# Comparison of density of states near the Fermi level and work function across films with (100) faces that contain gallium

The table below lists the density of states near the Fermi level and work function of 9 films with (100) faces that contain gallium, all calculated with PBE in VASP. Before these calculations, all structures had been relaxed using PBEsol.

```
crystal          crystal structure                     film  DOS within 0.2 eV of the Fermi level (states/eV per atom)  work function (eV)
GaPd2Sb(100)                Pmn2_1                    7.4 Å                                                       0.45                4.54
MnGaNi2(100)                I4/mmm                    3.7 Å                                                       0.58                4.27
ZrGa3(100)                       –  10 Å, Ga at the surface                                                       0.60                4.17
VGa2ReSi2(100)                   –   8 Å, Ga at the surface                                                       0.76                3.57
Ta3Ga2(100)                 P4/mbm                    6.9 Å                                                       0.78                4.31
GaNi2Sb(100)                Pmn2_1                    3.7 Å                                                       0.78                4.43
GaNi2As(100)                Pmn2_1                    3.4 Å                                                       0.79                4.51
MnGa2Ni4Re(100)                  –   8 Å, Re at the surface                                                       1.00                4.87
Zr3Ga2(100)                 P4/mbm                   10.9 Å                                                       1.28                3.68
```

Of all the entries, Zr3Ga2(100) comes out with the highest density of states near the Fermi level (1.28 states/eV per atom) and GaPd2Sb(100) with the lowest density of states near the Fermi level (0.45 states/eV per atom). Knowing the density of states near the Fermi level of a crystal in this table tells one little about its work function.